### Results for crystals of space group Pm that contain sulfur, density, volume per atom and Poisson's ratio

This table covers 10 crystals of space group Pm that contain sulfur. For each, the density, volume per atom and Poisson's ratio were computed with PET-MAD-S 1.6+D3(BJ). UPET was used.

```
crystal        density (g/cm³)  volume per atom (Å³)  Poisson's ratio
Sb4Te2Se3S                5.91                  28.4           0.2583
MgCd7Te2Se2S4             5.07                  27.7           0.3663
Bi4Sb4TeSe6S5             6.35                  27.3           0.2757
Bi4S4BrCl3                6.07                  26.2           0.2916
Mg4TeSeS2                 2.98                  25.6           0.3419
Ba5Sr3Zn4S12              4.40                  25.1           0.2511
BaSr7Zn4S12               4.10                  23.6           0.2511
ZrHf3Se3S5                6.02                  23.5           0.2303
ZrTiS6                    3.50                  19.6           0.2328
NbReMo2S8                 5.59                  18.0           0.2250
```

Of all entries, the Poisson's ratio of MgCd7Te2Se2S4 is highest (0.3663). That of NbReMo2S8 is lowest (0.2250). The Poisson's ratio and the volume per atom tend to rise together. A higher Poisson's ratio is mostly found with a larger volume per atom. One exception is Mg4TeSeS2 compared with Sb4Te2Se3S: Mg4TeSeS2 has the higher Poisson's ratio of the two (0.3419 against 0.2583), yet its volume per atom is smaller (25.6 Å³ against 28.4 Å³). If only the 4 crystals that contain tellurium are taken, the mean Poisson's ratio is 0.3105. For the others, the mean is 0.2470.